# Formation energy, mean nearest-neighbour distance, shear modulus and bulk modulus of crystals of space group C222

This table holds 11 crystals of space group C222. Each row gives the formation energy, mean nearest-neighbour distance, shear modulus and bulk modulus, calculated with PET-OMat-S in UPET.

```
crystal       formation energy (eV/atom)  mean nearest-neighbour distance (Å)  shear modulus (GPa)  bulk modulus (GPa)
V2Zn5In                             0.16                                2.733                   15                  73
AuPdSn8                            -0.17                                2.847                   16                  50
NiPdSn8                            -0.18                                2.752                   19                  49
AuPtGe8                             0.00                                2.635                   25                  73
Al6BiSbAs4                         -0.29                                2.542                   34                  57
Sc2NbVAl4Sb4                       -0.21                                2.818                   47                  83
Hf3Si2Ge4                          -0.42                                2.708                   71                 120
HfTi3Si8                           -0.52                                2.556                   99                 135
ZrTaNb2Si8                         -0.52                                2.589                  117                 160
ZrTaW2Si8                          -0.36                                2.551                  118                 178
Nb2VSi6                            -0.50                                2.540                  123                 171
```

Crystals with a larger mean nearest-neighbour distance mostly have a lower shear modulus. An exception is ZrTaNb2Si8 against Al6BiSbAs4. Its mean nearest-neighbour distance is larger (2.589 Å against 2.542 Å), yet its shear modulus is higher (117 GPa against 34 GPa).

At the top of the mean nearest-neighbour distance scale stands AuPdSn8, with 2.847 Å. At the bottom stands Nb2VSi6, with 2.540 Å. The mean nearest-neighbour distance of Al6BiSbAs4 is 2.542 Å. The mean nearest-neighbour distance of Nb2VSi6 is 2.540 Å, nearly the same. Yet the shear modulus is 34 GPa for Al6BiSbAs4 and 123 GPa for Nb2VSi6.